Point defects in crystals that contain oxygen: maximum atomic spin moment and maximum gap near the Fermi level

The following table gathers the maximum atomic spin moment and maximum gap near the Fermi level of 7 point defects in crystals that contain oxygen. All values come from calculations with TASK, carried out in GPAW 26.7.0. All crystal structures had first been relaxed with r2SCAN, and the calculations were then carried out on those structures.

| crystal | crystal structure | defect | max. spin moment of an atom (μB) | max. gap near the Fermi level (eV) |
|---|---|---|---|---|
| SnO2 | rutile | 12.5% P | 0.39 | 0.6 |
| Zr3TiO8 | P-43m | 12.5% N | 0.27 | 3.2 |
| AlGaO3 | R32 | 25% Zn | 0.12 | 5.2 |
| CoCO3 | R-3c | 25% B | 2.93 | 0.7 |
| Mn3O4 | I4_1/amd | 16.7% Zn | 4.43 | 0.5 |
| YAlO3 | R32 | 16.7% N | 0.30 | 3.5 |
| MgZn2O3 | P3m1 | 16.7% N | 0.39 | 1.0 |

The table suggests that the maximum gap near the Fermi level generally runs against the maximum atomic spin moment: crystals whose maximum atomic spin moment is larger mostly have a maximum gap near the Fermi level that is smaller. The tendency does not hold for CoCO3 with 25% B and SnO2 with 12.5% P. With a larger maximum atomic spin moment (2.93 μB against 0.39 μB), CoCO3 with 25% B still has a larger maximum gap near the Fermi level (0.7 eV against 0.6 eV). Of the crystals in the table, AlGaO3 with 25% Zn has the largest maximum gap near the Fermi level, 5.2 eV, and Mn3O4 with 16.7% Zn the smallest, 0.5 eV.